### Calculated bulk modulus, longitudinal speed of sound and mean nearest-neighbour distance for crystals of space group Pmc2_1

For this exercise we calculated the bulk modulus, longitudinal speed of sound and mean nearest-neighbour distance of 17 crystals of space group Pmc2_1 with PET-MAD-S 1.6, using UPET, and collected the results in the table.

```
crystal	bulk modulus (GPa)	longitudinal speed of sound (km/s)	mean nearest-neighbour distance (Å)
Al2PN	133	9.114	2.03
Ga2PN	119	6.515	2.07
SrTaNO2	148	5.775	2.08
ZrHfB2	156	6.055	2.17
HfTiSiC	181	6.307	2.24
In2PN	92	5.046	2.27
CdZnS2	67	4.639	2.39
PdPtSi2	160	5.024	2.43
Pd2SiGe	133	4.994	2.46
MgZnSe2	53	4.436	2.49
ZnCdSe2	54	3.883	2.51
ZrRuSi2	147	6.296	2.51
Al4RuOs	167	6.194	2.58
ZnCdTe2	42	3.344	2.70
Th2SiGe	93	3.993	2.85
Cs2HgTeS	13	2.048	2.92
Na2SrCdSb2	30	3.323	3.09
```

Compare the longitudinal speed of sound with the bulk modulus: where one is higher, the other is usually higher too. Ga2PN and PdPtSi2 go against this. The longitudinal speed of sound is higher for Ga2PN (6.515 km/s) than for PdPtSi2 (5.024 km/s), whereas the bulk modulus of Ga2PN, 119 GPa, is lower than that of PdPtSi2, 160 GPa. In the series Al2PN 133 GPa, Ga2PN 119 GPa, In2PN 92 GPa, one element moves down its group of the periodic table, and the bulk modulus falls at each step.